**Selenium-doped crystals compared by maximum gap near the Fermi level, substitution energy and change in volume per atom**

Below are 9 selenium-doped crystals with their maximum gap near the Fermi level, substitution energy and change in volume per atom, as calculated using GPAW with PBEsol.

| crystal | crystal structure | defect | max. gap near the Fermi level (eV) | substitution energy (eV) | change in volume (%) |
|---|---|---|---|---|---|
| BeTe | zinc blende | Se-doped, cell of 32 atoms | 1.835 | -0.698 | -1.53 |
| Al2AsP | R3m | Se-doped, cell of 52 atoms | 1.278 | 0.033 | -0.28 |
| Sr3Ge2As4 | P2_1/c | Se-doped, cell of 36 atoms | 0.568 | -0.808 | -0.10 |
| CdS | zinc blende | Se-doped, cell of 32 atoms | 0.960 | 0.185 | 0.80 |
| ZnHgS2 | Cm | Se-doped, cell of 36 atoms | 0.485 | 0.111 | 0.83 |
| Rb2ICl | P4/mmm | Se-doped, cell of 32 atoms | 2.795 | 3.018 | 0.89 |
| LaCuSO | P4/nmm | Se-doped, cell of 32 atoms | 1.544 | 0.275 | 0.94 |
| Sr3P4 | Fdd2 | Se-doped, cell of 28 atoms | 0.343 | 0.173 | 1.06 |
| C | diamond | Se-doped, cell of 54 atoms | 3.169 | 13.745 | 4.35 |

- The largest change in volume per atom in the table belongs to Se-doped C (4.35 %), the smallest to Se-doped BeTe (-1.53 %).
- Change in volume per atom and substitution energy tend to rise together here, with some exceptions.
- One exception: Se-doped Sr3P4 has the larger change in volume per atom (1.06 % against 0.89 % for Se-doped Rb2ICl), yet its substitution energy (0.173 eV) is lower than that of Se-doped Rb2ICl (3.018 eV).